Elastic constant C44, bulk modulus, density and lattice parameter a in crystals of space group P-4m2 that contain tellurium

Here we look at 9 crystals of space group P-4m2 that contain tellurium. The table shows their elastic constant C44, bulk modulus, density and lattice parameter a. We calculated these values with PBEsol, using VASP 6.6.1.

| crystal | C44 (GPa) | bulk modulus (GPa) | density (g/cm³) | a (Å) |
|---|---|---|---|---|
| AgInTe2 | 19 | 44.7 | 6.0 | 4.52 |
| NaZnCuTe2 | 4 | 45.2 | 5.4 | 4.39 |
| ZnCd3Te4 | 22 | 43.7 | 5.8 | 4.51 |
| Cd4TeSeS2 | 21 | 52.8 | 5.4 | 4.30 |
| In3AuP2Te2 | 27 | 57.4 | 6.2 | 4.32 |
| MgCd3Te4 | 19 | 40.2 | 5.3 | 4.59 |
| NaIn3Sb2Te2 | 5 | 30.5 | 4.9 | 4.58 |
| In3CuP2Te2 | 34 | 57.7 | 5.5 | 4.26 |
| In3AgP2Te2 | 25 | 54.3 | 5.5 | 4.30 |

Let us start with the elastic constant C44. In3CuP2Te2 has the highest elastic constant C44 in the table, at 34 GPa. NaZnCuTe2 has the lowest, at 4 GPa. Now compare the elastic constant C44 with the bulk modulus. Crystals with a higher elastic constant C44 mostly have a higher bulk modulus as well. This is a tendency, not a strict rule. Here is one exception. The elastic constant C44 of MgCd3Te4 is 19 GPa, and that of NaZnCuTe2 is 4 GPa. So MgCd3Te4 has the higher elastic constant C44. But the bulk modulus of MgCd3Te4 is lower: 40.2 GPa, compared with 45.2 GPa for NaZnCuTe2. Consider In3CuP2Te2 34 GPa, In3AgP2Te2 25 GPa, In3AuP2Te2 27 GPa. From one crystal to the next, one element moves down its group. The elastic constant C44 goes up at some steps and down at others. Let us compare averages. The 3 crystals that contain phosphorus have a mean elastic constant C44 of 29 GPa. The rest have a mean elastic constant C44 of 15 GPa.